## Films with (110) faces and their calculated electron affinity, mean nearest-neighbour distance and minimum direct gap

Listed below are the calculated electron affinity, mean nearest-neighbour distance and minimum direct gap of 10 films with (110) faces. All values come from PBE calculations carried out in the unnamed code.

| crystal | crystal structure | film | electron affinity (eV) | mean nearest-neighbour distance (Å) | minimum direct gap (eV) |
|---|---|---|---|---|---|
| SiO2(110) | C222_1 | 13.2 Å | 4.92 | 1.592 | 1.593 |
| SiGeO4(110) | C222_1 | 15.2 Å | 4.12 | 1.653 | 4.128 |
| AlN(110) | zinc blende | 4.6 Å | 3.56 | 1.831 | 2.121 |
| AgGaS2(110) | I-42d | 4.1 Å | 3.86 | 2.286 | 2.608 |
| MgSiP2(110) | I-42d | 16.2 Å | 4.27 | 2.313 | 1.172 |
| GaAs(110) | zinc blende | 12.2 Å | 4.03 | 2.471 | 0.874 |
| SnSe2(110) | I-42d | 22.3 Å | 5.04 | 2.545 | 1.078 |
| InP(110) | zinc blende | 10.5 Å | 4.14 | 2.560 | 1.050 |
| InAs(110) | zinc blende | 8.7 Å | 4.12 | 2.657 | 0.786 |
| GaSb(110) | zinc blende | 13.2 Å | 4.08 | 2.679 | 0.532 |

Among these crystals, the mean nearest-neighbour distance of GaSb(110) is the largest, at 2.679 Å. That of SiO2(110) is the smallest, at 1.592 Å. The mean nearest-neighbour distance broadly runs against the minimum direct gap: where the minimum direct gap is larger, the mean nearest-neighbour distance is mostly smaller. The tendency does not hold for every pair. For AgGaS2(110), the minimum direct gap is larger than for SiO2(110) (2.608 eV and 1.593 eV), but the mean nearest-neighbour distance is larger (2.286 Å and 1.592 Å).